Computed mean nearest-neighbour distance and surface energy for films with (100) faces

Below are 10 films with (100) faces. For each one the table gives the mean nearest-neighbour distance and surface energy, as calculated with MACE-MPA-0 in MACE 0.3.16.

```
crystal,crystal structure,film,mean nearest-neighbour distance (Å),surface energy (J/m²)
IrO2(100),rutile,6.7 Å,1.9673,1.701
VWN2(100),Imm2,8.5 Å,2.0411,2.055
Nb2CN(100),Imm2,7.4 Å,2.1446,2.136
NiSi(100),Pnma,7.7 Å,2.2909,2.027
WP2(100),C2/m,7.4 Å,2.4189,1.587
NiPdGe2(100),Pmn2_1,3.6 Å,2.4377,0.954
NiRuGe2(100),P2_1,9.5 Å,2.4479,1.182
TlNi2Se2(100),I4/mmm,7.6 Å,2.5345,0.214
ThGaSi(100),I-4m2,6.2 Å,2.6685,1.202
HfGeSe(100),P4/nmm,14.7 Å,2.6973,1.157
```

A higher surface energy mostly comes with a smaller mean nearest-neighbour distance in this table, though not in every case. Exceptions exist. Take ThGaSi(100): its surface energy, 1.202 J/m², is higher than that of NiPdGe2(100), 0.954 J/m². Yet its mean nearest-neighbour distance, 2.6685 Å, is larger than that of NiPdGe2(100), 2.4377 Å. At the top end of the surface energy range sits Nb2CN(100) with 2.136 J/m², and at the bottom end sits TlNi2Se2(100) with 0.214 J/m². Of the crystals listed, 4 contain nickel. Their mean surface energy is 1.094 J/m², while the others have a mean of 1.640 J/m².